**Point defects in crystals that contain silicon: change in volume per atom and distance to the site's neighbours**

The following table contains calculated change in volume per atom and distance to the site's neighbours for 13 point defects in crystals that contain silicon. The calculations used r2SCAN as implemented in VASP.

| crystal | crystal structure | defect | change in volume (%) | mean distance to neighbours (Å) |
|---|---|---|---|---|
| Si5C | P-6m2 | Ga-doped, cell of 36 atoms | 0.00 | 2.313 |
| Si3Ge3Sn4 | Imm2 | 12.5% As | -1.19 | 2.532 |
| SiGe4Sn | P3m1 | As-doped, cell of 24 atoms | 0.91 | 2.586 |
| TaIrSi | Pnma | 12.5% Ga | 0.67 | 2.617 |
| TiTaSi2 | R-3m | 25% Zr | 1.98 | 2.635 |
| HfTi7Si8 | Pm | Nb-doped, cell of 32 atoms | 0.19 | 2.648 |
| ZrSiS | P4/nmm | As-doped, cell of 24 atoms | 0.52 | 2.703 |
| Mg2Si | antifluorite | Ge-doped, cell of 24 atoms | 0.14 | 2.746 |
| SiGe5Sn2 | P3m1 | Sb-doped, cell of 32 atoms | 2.28 | 2.754 |
| Zr4Co7Si6 | Im-3m | 16.7% Sn | 3.97 | 2.758 |
| Zr5Si3 | P6_3/mcm | Sn-doped, cell of 32 atoms | 1.55 | 3.006 |
| LaIrSi3 | I4mm | Sr-doped, cell of 25 atoms | 0.10 | 3.281 |
| SrAg2Si2 | I4/mmm | La-doped, cell of 25 atoms | -0.46 | 3.354 |

The distance to the site's neighbours ranges from 2.313 Å for Ga-doped Si5C to 3.354 Å for La-doped SrAg2Si2. The change in volume per atom does not vary in any consistent way with the distance to the site's neighbours among these crystals. Ge-doped Mg2Si and Zr4Co7Si6 with 16.7% Sn differ little in distance to the site's neighbours, 2.746 Å compared with 2.758 Å, but considerably in change in volume per atom, 0.14 % compared with 3.97 %.